Overview of minimum direct gap and effective electron mass for crystals that contain tin

For 12 crystals that contain tin we calculated the minimum direct gap and effective electron mass with LDA in CP2K, and the results are in the table below. Before these calculations, all structures were relaxed with r2SCAN.

```
crystal	minimum direct gap (eV)	electron mass (mₑ)
K2GeSnCl6 (Pm)	3.1	0.8
K2SnCl6 (Fm-3m)	2.1	0.4
ZrSnSe2S2 (P-4)	1.0	0.7
K2SnF6 (Fm-3m)	5.3	0.7
K2SnBr6 (Fm-3m)	0.9	0.3
Ti2SnPb3O9 (P4mm)	2.0	0.7
TiSnO3 (Amm2)	1.9	1.1
ZrSnPb2O6 (Amm2)	2.1	0.5
Si2GeSn3N8 (Pm)	1.5	0.3
Si3Sn3N8 (Pm)	1.7	0.3
Mg2Cd3Sn3O8 (C2)	1.2	1.1
TiSnPb2O6 (I4mm)	2.5	0.3
```

Sorting by minimum direct gap does not bring the effective electron mass into any recognisable order.